**Volume per atom and density of crystals of space group Pmma that contain antimony**

Using PBE in VASP 6.6.1, we calculated the volume per atom and density of 9 crystals of space group Pmma that contain antimony, and the results are listed below. For mean atomic mass, the formula is all that is needed, so this column is not a calculated property.

```
crystal,volume per atom (Å³),mean atomic mass (u),density (g/cm³)
In4Bi3Sb,30.737,151.0,8.2
InAg2Sb,24.017,113.1,7.8
InPd2Sb,20.822,112.4,9.0
Li2BiSbTe4,29.629,106.9,6.0
InCu2Sb,19.452,90.9,7.8
InNi2Sb,17.612,88.5,8.3
Li2BiSbS4,21.076,59.1,4.7
Li2BiSbO4,13.718,51.1,6.2
LiSbO2,14.195,40.2,4.7
```

A higher mean atomic mass mostly comes with a larger volume per atom in this table, though not in every case. Exceptions exist. For InCu2Sb, the mean atomic mass is 90.9 u and the volume per atom 19.452 Å³, for Li2BiSbS4 they are 59.1 u and 21.076 Å³, so the mean atomic mass of InCu2Sb is higher while its volume per atom is smaller. The table spans volume per atom values from 13.718 Å³ for Li2BiSbO4 up to 30.737 Å³ for In4Bi3Sb.

The volumes from PBE are usually slightly larger than measured, so the densities here are likely slightly low.